# Crystals of two elements: mean nearest-neighbour distance, density and formation energy

We calculated mean nearest-neighbour distance, density and formation energy for 19 crystals of two elements with rVV10, using the unnamed code. The table gives the results.

```
crystal    structure  mean nearest-neighbour distance (Å)  density (g/cm³)  formation energy (eV/atom)
Ga3Ge2          R-3m                                 3.04            5.809                       0.148
ThAu2         P6/mmm                                 2.97           14.691                      -0.747
GeTe     zinc blende                                 2.93            4.284                       0.154
ThZn2         P6/mmm                                 2.83            9.122                      -0.303
CuBi       NiAs type                                 2.75           10.065                       0.116
Y2S3           P-3m1                                 2.74            3.821                      -2.175
ThCu2         P6/mmm                                 2.73            9.980                      -0.242
ZrSe2       I4_1/amd                                 2.70            5.100                      -1.175
SrO        rock salt                                 2.60            4.918                      -2.982
SiTe2           Ibam                                 2.57            4.535                       0.039
NiSe2       P6_3/mmc                                 2.45            6.040                      -0.091
CdO        rock salt                                 2.39            7.805                      -1.193
BAs         P6_3/mmc                                 1.96            3.773                       0.380
Te2C            Pnma                                 1.93            4.407                       1.081
TiC             P3m1                                 1.92            4.343                       0.232
SiC             P3m1                                 1.80            2.852                       0.520
SeO2      P2_12_12_1                                 1.72            4.115                      -0.767
Se2C            Pbcn                                 1.71            3.293                       0.674
BN               R3m                                 1.45            2.269                      -1.324
```

Of the crystals listed, Ga3Ge2 has the largest mean nearest-neighbour distance (3.04 Å) and BN the smallest mean nearest-neighbour distance (1.45 Å). Where the mean nearest-neighbour distance is larger, the density is mostly higher as well.

An exception: the mean nearest-neighbour distance of GeTe is larger than that of CdO (2.93 Å against 2.39 Å), whereas its density is lower (4.284 g/cm³ against 7.805 g/cm³). For ThAu2 and GeTe, the mean nearest-neighbour distance is nearly equal (2.97 Å, 2.93 Å), whereas the density is clearly not (14.691 g/cm³, 4.284 g/cm³).